Reading a table of minimum direct gap and effective electron mass for crystals that contain tin

We calculated the minimum direct gap and effective electron mass of 19 crystals that contain tin with optB88-vdW, running the calculations in SIESTA 5.4.2. The table gathers the results. The mean atomic mass was not calculated in the usual sense. You can get it from the formula alone.

\begin{tabular}{lrrr}
\hline
crystal & mean atomic mass (u) & minimum direct gap (eV) & electron mass (mₑ) \\
\hline
SnPb3I8 (P3m1) & 146.29 & 2.064 & 0.377 \\
Ge7SnTe8 (Cm) & 102.99 & 0.629 & 0.305 \\
SnS (Cmcm) & 75.38 & 0.734 & 0.222 \\
Li2HgSnSe3S (Cm) & 75.27 & 0.838 & 0.146 \\
PtSnS4 (C2/m) & 73.67 & 1.181 & 0.421 \\
Sn2Pb4Sb2O13 (Imm2) & 72.27 & 1.648 & 0.334 \\
CdSn3O4 (P4mm) & 66.57 & 1.470 & 1.178 \\
Li2ZnSnSe4 (I-4) & 64.23 & 1.312 & 0.248 \\
Ba2TiSnO6 (P4mm) & 53.72 & 2.458 & 0.471 \\
Ba2TiSnO6 (Fm-3m) & 53.72 & 2.454 & 0.444 \\
SnO2 (CdI2 type) & 50.24 & 1.230 & 0.239 \\
GeSnO3 (Amm2) & 47.87 & 1.899 & 0.389 \\
BaCa2Sn3O9 (P4/mmm) & 47.84 & 1.339 & 0.147 \\
Sr2TiSnO6 (I4/m) & 43.78 & 2.644 & 0.515 \\
SiSn3O8 (R-3) & 42.68 & 0.697 & 0.126 \\
Na2SnCl6 (Fm-3m) & 41.93 & 1.703 & 0.387 \\
SrAl2SnO6 (R32) & 35.63 & 0.509 & 0.242 \\
CaTi2SnO6 (P4mm) & 35.05 & 2.674 & 0.829 \\
K2SnF6 (P-3) & 34.54 & 4.704 & 0.779 \\
\hline
\end{tabular}

As a rough rule, crystals with a larger effective electron mass also tend to have a larger minimum direct gap. Not every pair follows this rule. Ge7SnTe8 has a larger effective electron mass than BaCa2Sn3O9 (0.305 mₑ against 0.147 mₑ), yet its minimum direct gap is smaller: 0.629 eV against 1.339 eV. Averaged over the 4 crystals that contain titanium, the minimum direct gap is 2.558 eV, compared with 1.464 eV for the remaining crystals.